The 10 crystals that contain tungsten below are listed with their densities of states near the Fermi level, computed by r2SCAN in GPAW. The column of mean atomic mass is obtained directly from the composition.

| crystal | DOS within 0.2 eV of the Fermi level (states/eV per atom) | mean atomic mass (u) |
|---|---|---|
| TiWSi2Ge2 (P4mm) | 0.3 | 72.19 |
| WMoC2 (P-6m2) | 0.2 | 75.95 |
| TiW (R3) | 0.8 | 115.85 |
| NbW2Mo3 (Cmm2) | 0.5 | 124.74 |
| W2C (Pnnm) | 0.5 | 126.56 |
| TiTaWMo (Pmmn) | 1.0 | 127.15 |
| W2Mo3 (C2/m) | 0.5 | 131.11 |
| W3Mo2 (C2/m) | 0.5 | 148.68 |
| W6Mo (R-3) | 0.4 | 171.28 |
| Ta2OsW (Heusler) | 0.2 | 183.99 |

No trend linking density of states near the Fermi level to mean atomic mass is evident in the data. Mean density of states near the Fermi level: 0.7 states/eV per atom for the 3 crystals that contain titanium, 0.4 states/eV per atom for the rest.